Mean nearest-neighbour distance and surface energy of films that contain lanthanum

Listed are 13 films that contain lanthanum with their mean nearest-neighbour distance and surface energy, as calculated with MACE-MPA-0+D3(BJ) in MACE 0.3.16.

```
crystal           crystal structure    film  mean nearest-neighbour distance (Å)  surface energy (J/m²)
KLaC2O6(010)                     Cm   5.2 Å                                 1.54                   0.59
LaTaO4(110)                    C2/m   7.7 Å                                 1.98                   0.63
LaBiSe2O(100)                P4/nmm   8.2 Å                                 2.54                   0.75
La2O3(0001)                   P-3m1   6.0 Å                                 2.42                   0.94
LaCuSO(100)                  P4/nmm   4.0 Å                                 2.27                   1.00
KLaTiO4(100)                 P4/nmm   7.6 Å                                 2.10                   1.06
KLaTi2O6(100)                 I-42m   5.5 Å                                 1.97                   1.08
LaMg2TaO6(11-20)                R-3   8.4 Å                                 2.02                   1.14
LaYO3(11-20)                   P3m1   3.8 Å                                 2.20                   1.22
LaSbO4(010)                    Pbcn  19.4 Å                                 2.04                   1.33
LaGaO3(11-20)                  R-3c   8.3 Å                                 2.03                   1.35
LaScO3(001)                    Pnma  11.3 Å                                 2.12                   1.48
LaLuO3(001)                    Pnma   5.8 Å                                 2.17                   1.50
```

The surface energy varies without clear regard to the mean nearest-neighbour distance. The mean nearest-neighbour distance ranges from 1.54 Å for KLaC2O6(010) to 2.54 Å for LaBiSe2O(100). With almost equal mean nearest-neighbour distance, 1.98 Å for LaTaO4(110) and 1.97 Å for KLaTi2O6(100), the two differ clearly in surface energy: 0.63 J/m² against 1.08 J/m².